We consider here 13 crystals that contain cobalt, whose maximum atomic spin moment and density of states near the Fermi level were computed with PBE in SIESTA and are listed in the table that follows. All structures had been relaxed beforehand at the PBEsol level. The mean atomic mass depends only on the formula and is therefore not a calculated quantity.

```
crystal	structure	max. spin moment of an atom (μB)	DOS within 0.2 eV of the Fermi level (states/eV per atom)	mean atomic mass (u)
FeCoB2	P2_1/m	1.07	0.62	34.10
Al3Co2	R-3m	0.61	0.68	39.76
Mn3Al2Co3N2	Pmmm	1.03	0.82	42.36
LiTiCo6C2	P4/mmm	0.65	0.62	43.24
Li4In2CoCu	R3m	0.59	0.56	47.48
Fe3Co2Ni	Cmmm	2.77	0.88	57.35
FeCo	Cmmm	2.59	0.81	57.39
FeCo2Ni2	C2/m	2.60	1.01	58.22
Co3NiCu	R3m	1.62	0.90	59.81
CoNi2Cu	P3m1	1.67	1.12	59.97
LaCoPdSi2	I-4m2	0.96	0.58	72.09
CoRh	WC type	1.87	1.12	80.92
Co2W	I4/mmm	1.13	1.24	100.57
```

The maximum atomic spin moment ranges from 0.59 μB for Li4In2CoCu to 2.77 μB for Fe3Co2Ni. In most cases, the crystal with the higher density of states near the Fermi level of a given pair is also the one with the larger maximum atomic spin moment.

Compare Co2W with Fe3Co2Ni: the density of states near the Fermi level is higher for Co2W (1.24 states/eV per atom, against 0.88 states/eV per atom), whereas the maximum atomic spin moment is smaller (1.13 μB, against 2.77 μB). Mn3Al2Co3N2 and FeCo have almost the same density of states near the Fermi level (0.82 states/eV per atom and 0.81 states/eV per atom), but clearly different maximum atomic spin moments: 1.03 μB and 2.59 μB. Those crystals that contain iron, 4 in number, average 2.26 μB in maximum atomic spin moment, whereas the rest average 1.13 μB.